The table below collects the calculated density and volume per atom of 8 crystals that contain aluminium, obtained with PBE in CP2K 2026.2. Only the mean atomic mass was not calculated, since it follows directly from the formula.

| crystal | mean atomic mass (u) | density (g/cm³) | volume per atom (Å³) |
|---|---|---|---|
| Zr2HfAl (Heusler) | 96.98 | 7.73 | 20.8 |
| TiAl2Pd3 (P-3m1) | 70.18 | 7.72 | 15.1 |
| Al2Ni2CuAg (Amm2) | 57.13 | 6.07 | 15.6 |
| AlAs (rock salt) | 50.95 | 4.52 | 18.7 |
| AlGaCu2S4 (P-3m1) | 44.00 | 3.75 | 19.5 |
| Al5InAs2P4 (Cm) | 43.62 | 3.20 | 22.7 |
| AlGa5N6 (P3m1) | 38.30 | 5.44 | 11.7 |
| TiNbAl10 (P312) | 34.22 | 3.48 | 16.3 |

Across the table, the density is highest for Zr2HfAl (7.73 g/cm³) and lowest for Al5InAs2P4 (3.20 g/cm³). Broadly, the mean atomic mass and the density move in the same direction: the higher the one, the higher the other, with some exceptions. For AlGaCu2S4, the mean atomic mass of 44.00 u exceeds the 38.30 u of AlGa5N6, yet its density is lower, 3.75 g/cm³ against 5.44 g/cm³, contrary to the trend. Density is mean atomic mass over volume per atom, so AlGaCu2S4, whose atoms occupy 19.5 Å³ against 11.7 Å³, is less dense than AlGa5N6 even though its atoms are heavier.